Results for crystals of space group P4/mmm that contain ruthenium: mean nearest-neighbour distance and longitudinal speed of sound

The table covers 10 crystals of space group P4/mmm that contain ruthenium. Their mean nearest-neighbour distance and longitudinal speed of sound were obtained from calculations with MACE-MPA-0 in MACE 0.3.16.

\begin{tabular}{lrr}
\hline
crystal & mean nearest-neighbour distance (Å) & longitudinal speed of sound (km/s) \\
\hline
CoRuSi2 & 2.4481 & 7.0 \\
Al2RhRu & 2.5879 & 7.0 \\
La3Al2RuO9 & 2.0647 & 6.8 \\
Al5CoRu4 & 2.5759 & 6.8 \\
Ba2TiRuO6 & 2.1820 & 6.4 \\
Sr2TaRuO6 & 2.1373 & 6.0 \\
KRu2BiO6 & 2.1355 & 5.7 \\
NaRu2BiO6 & 2.1210 & 5.6 \\
RbRu2BiO6 & 2.1396 & 5.6 \\
Fe2PdRu & 2.5967 & 5.1 \\
\hline
\end{tabular}

In the series NaRu2BiO6 5.6 km/s, KRu2BiO6 5.7 km/s, RbRu2BiO6 5.6 km/s, one element moves down its group, but the longitudinal speed of sound does not change in one direction throughout. Mean nearest-neighbour distance and longitudinal speed of sound show no consistent trend with respect to each other here. Of the entries, 3 contain aluminium. Their mean longitudinal speed of sound is 6.9 km/s, compared with 5.9 km/s for the remainder.